### Point defects in crystals that contain tin: calculated maximum gap near the Fermi level and maximum atomic spin moment

The entries of the following table give the maximum gap near the Fermi level and maximum atomic spin moment of 9 point defects in crystals that contain tin, as computed with r2SCAN in the unnamed code.

| crystal | crystal structure | defect | max. gap near the Fermi level (eV) | max. spin moment of an atom (μB) |
|---|---|---|---|---|
| MnSnO3 | R-3 | Sn-on-Mn antisite, cell of 40 atoms | 1.22 | 4.2 |
| MgSnO3 | R-3 | Cu-doped, cell of 40 atoms | 1.42 | 0.7 |
| SnC | P6_3mc | Sn vacancy (site 1 of 3), cell of 35 atoms | 0.33 | 0.6 |
| Si2Ge3SnN8 | Pm | C-doped, cell of 28 atoms | 1.30 | 0.4 |
| SiGeSnN4 | P2_1/m | 25% B | 1.85 | 0.3 |
| Os3Sn15O14 | Cm | Sn vacancy (site 5 of 11), cell of 31 atoms | 0.55 | 0.3 |
| Sr2SnO4 | Cmce | Ga-doped, cell of 28 atoms | 3.67 | 0.2 |
| SnSiO4 | C222_1 | Ga-doped, cell of 24 atoms | 3.61 | 0.1 |
| Ba2ZrSnO6 | Fm-3m | Al-doped, cell of 40 atoms | 4.64 | 0.1 |

On the whole, the maximum atomic spin moment runs against the maximum gap near the Fermi level, with crystals of larger maximum gap near the Fermi level mostly showing a smaller maximum atomic spin moment. Comparing Cu-doped MgSnO3 with the Sn vacancy in Os3Sn15O14 shows a departure from the tendency: Cu-doped MgSnO3 has the larger maximum gap near the Fermi level (1.42 eV versus 0.55 eV) but the larger maximum atomic spin moment (0.7 μB versus 0.3 μB).